**Results for crystals of space group Pmm2 that contain gold: lattice parameter c and density**

Calculations with PBEsol in CP2K 2026.2 provide the lattice parameter c and density of 8 crystals of space group Pmm2 that contain gold, which are set out in the table below.

```
crystal    c (Å)  density (g/cm³)
AuSn2PO6   3.900            6.658
AuSn2AsO6  3.963            7.079
AuSn2BiO6  4.081            8.541
Cu5AuSn2   5.036           10.249
InAu3      4.785           16.186
AgAu3      4.963           17.179
CuAu3      4.787           17.184
Au3Pd      4.866           17.658
```

- The lattice parameter c and the density broadly move together in this set, so that crystals with a larger lattice parameter c mostly show a higher density as well.
- Cu5AuSn2 runs against this tendency: its lattice parameter c of 5.036 Å is larger than that of CuAu3 (4.787 Å), yet its density, 10.249 g/cm³, is lower than the 17.184 g/cm³ found for CuAu3.
- The 4 crystals that contain tin have a mean density of 8.132 g/cm³, while the remaining ones have a mean of 17.052 g/cm³.
- Within this set, Au3Pd has the highest density, at 17.658 g/cm³, whereas AuSn2PO6 has the lowest density, at 6.658 g/cm³.